# Comparing crystals that contain silicon by shear modulus, density and volume per atom

Here are 11 crystals that contain silicon, each with its shear modulus, density and volume per atom as calculated using MACE-MPA-0+D3(BJ) in MACE 0.3.16.

```
crystal       structure  shear modulus (GPa)  density (g/cm³)  volume per atom (Å³)
Zr3Hf3Si2O16       F222                 89.0            7.284                 10.65
ZrSiGePbO8          I-4                 68.6            6.750                 10.81
SiGeSn2O8          P2_1                118.8            6.176                 10.44
Si3Ge6SnPb2        P31m                 26.3            5.762                 25.29
Sr2SiGeN4           I-4                 73.5            5.103                 13.50
Si3GeO8            P2/m                189.0            4.722                  8.35
LaScSi2O7            C2                 58.8            4.149                 12.81
Si3GeN4O2            P1                 79.1            3.292                 12.35
SnSiO4               C2                 15.3            3.263                 17.88
AlSiCN             P3m1                133.1            3.250                 10.36
Si2CO6               C2                 69.5            2.897                 10.46
```

The shear modulus and the volume per atom pull in opposite directions for most of these crystals, a higher shear modulus generally coming with a smaller volume per atom. One pair that breaks the pattern is Sr2SiGeN4 and ZrSiGePbO8. Although Sr2SiGeN4 has a higher shear modulus (73.5 GPa, compared with 68.6 GPa for ZrSiGePbO8), its volume per atom is larger (13.50 Å³, compared with 10.81 Å³). No crystal in the table has a shear modulus above that of Si3GeO8, which comes to 189.0 GPa, and none falls below that of SnSiO4, at 15.3 GPa.